Calculated density, band gap and volume per atom for crystals of space group Cmcm that contain hydrogen

For 10 crystals of space group Cmcm that contain hydrogen, density, band gap and volume per atom were calculated with PBE using the unnamed plane-wave code. The results are listed below. Mean atomic mass is taken from the formula and is not an output of the calculations.

```
crystal  mean atomic mass (u)  density (g/cm³)  band gap (eV)  volume per atom (Å³)
NaH2                     8.34            0.749            0.0                  18.5
CaH                     20.54            1.895            0.0                  18.0
Zr3H                    68.67            6.411            0.0                  17.8
GaH                     35.37            4.764            0.0                  12.3
HfH3Cl                  43.39            4.713            0.0                  15.3
H2Se                    27.00            1.797            2.8                  24.9
NaH                     12.00            1.257            3.0                  15.9
H6C2SO2                  8.56            1.257            5.9                  11.3
BeH2                     3.68            0.528            6.1                  11.6
H                        1.01            0.104            9.1                  16.1
```

The table shows a tendency for band gap to be smaller where density is higher. Compare H2Se and NaH2: H2Se has the higher density (1.797 g/cm³, 0.749 g/cm³), yet its band gap of 2.8 eV is larger than that of NaH2, 0.0 eV.

Band gaps from PBE are typically underestimated relative to measurement.